The table below lists the Fermi velocity and density of states near the Fermi level of 12 crystals that contain platinum, all calculated with WC in GPAW. The crystal structures were relaxed beforehand with r2SCAN, not with the method used for these values.

```json
[
  {"crystal": "NbCo2Pt (Heusler)", "mean Fermi velocity (×10⁵ m/s)": 2.043, "DOS within 0.2 eV of the Fermi level (states/eV per atom)": 1.51},
  {"crystal": "TiPt (R-3m)", "mean Fermi velocity (×10⁵ m/s)": 3.295, "DOS within 0.2 eV of the Fermi level (states/eV per atom)": 1.34},
  {"crystal": "TiPt (Pmma)", "mean Fermi velocity (×10⁵ m/s)": 3.327, "DOS within 0.2 eV of the Fermi level (states/eV per atom)": 1.01},
  {"crystal": "AuPt3 (Cmmm)", "mean Fermi velocity (×10⁵ m/s)": 3.781, "DOS within 0.2 eV of the Fermi level (states/eV per atom)": 1.22},
  {"crystal": "TiPt (CsCl type)", "mean Fermi velocity (×10⁵ m/s)": 3.962, "DOS within 0.2 eV of the Fermi level (states/eV per atom)": 1.40},
  {"crystal": "AgPtW2 (Pmm2)", "mean Fermi velocity (×10⁵ m/s)": 4.185, "DOS within 0.2 eV of the Fermi level (states/eV per atom)": 0.53},
  {"crystal": "CoPtW2 (Pmm2)", "mean Fermi velocity (×10⁵ m/s)": 4.392, "DOS within 0.2 eV of the Fermi level (states/eV per atom)": 0.58},
  {"crystal": "PtIrW2 (Pmm2)", "mean Fermi velocity (×10⁵ m/s)": 5.242, "DOS within 0.2 eV of the Fermi level (states/eV per atom)": 0.49},
  {"crystal": "Pt2Mo (Immm)", "mean Fermi velocity (×10⁵ m/s)": 5.262, "DOS within 0.2 eV of the Fermi level (states/eV per atom)": 0.62},
  {"crystal": "AuPt (WC type)", "mean Fermi velocity (×10⁵ m/s)": 7.215, "DOS within 0.2 eV of the Fermi level (states/eV per atom)": 0.51},
  {"crystal": "PtGeTeSe (P4/mmm)", "mean Fermi velocity (×10⁵ m/s)": 9.831, "DOS within 0.2 eV of the Fermi level (states/eV per atom)": 0.38},
  {"crystal": "LiCdPtSn (F-43m)", "mean Fermi velocity (×10⁵ m/s)": 10.533, "DOS within 0.2 eV of the Fermi level (states/eV per atom)": 0.24}
]
```

There is a general tendency for the Fermi velocity to be lower when the density of states near the Fermi level is higher, but it is a tendency, not a strict rule. For TiPt (CsCl type) and TiPt (Pmma), the density of states near the Fermi level is 1.40 states/eV per atom and 1.01 states/eV per atom, and the Fermi velocity is 3.962 ×10⁵ m/s and 3.327 ×10⁵ m/s. Here the crystal with the higher density of states near the Fermi level has the higher Fermi velocity, against the tendency. We see the same kind of exception with Pt2Mo and AgPtW2. Although the density of states near the Fermi level of Pt2Mo is higher (0.62 states/eV per atom against 0.53 states/eV per atom), its Fermi velocity is higher: 5.262 ×10⁵ m/s for Pt2Mo versus 4.185 ×10⁵ m/s for AgPtW2. The 3 crystals that contain titanium have a mean density of states near the Fermi level of 1.25 states/eV per atom, and the rest have a mean of 0.68 states/eV per atom. In this set, NbCo2Pt has the highest density of states near the Fermi level, 1.51 states/eV per atom, and LiCdPtSn the lowest, 0.24 states/eV per atom.